Listed below are 12 crystals that contain fluorine together with their effective electron mass and maximum atomic spin moment. All values were calculated with PBE using GPAW.

| crystal | electron mass (mₑ) | max. spin moment of an atom (μB) |
|---|---|---|
| RbVF3 (P6_3/mmc) | 0.6 | 2.5 |
| NiF2 (P4_2/mnm) | 2.1 | 1.7 |
| MnTlF3 (cubic perovskite) | 0.5 | 4.4 |
| LiFeF4 (I4_1/amd) | 4.6 | 4.1 |
| MgMn3F8 (Immm) | 0.5 | 4.5 |
| VF2 (rutile) | 0.6 | 2.6 |
| RbKMnF4 (I4mm) | 0.5 | 4.5 |
| MgMnF4 (Cmmm) | 0.5 | 4.5 |
| MnF2 (P4_2/mnm) | 0.5 | 4.4 |
| RbNiF3 (cubic perovskite) | 2.3 | 1.6 |
| K2MgCrF6 (I4/mmm) | 2.9 | 3.4 |
| RbKMn2F6 (Fm-3m) | 0.5 | 4.5 |

Crystals with a larger maximum atomic spin moment tend to have a smaller effective electron mass. LiFeF4 and RbVF3 go against this. Although the maximum atomic spin moment of LiFeF4 (4.1 μB) is larger than that of RbVF3 (2.5 μB), a larger effective electron mass is obtained for LiFeF4: 4.6 mₑ against 0.6 mₑ.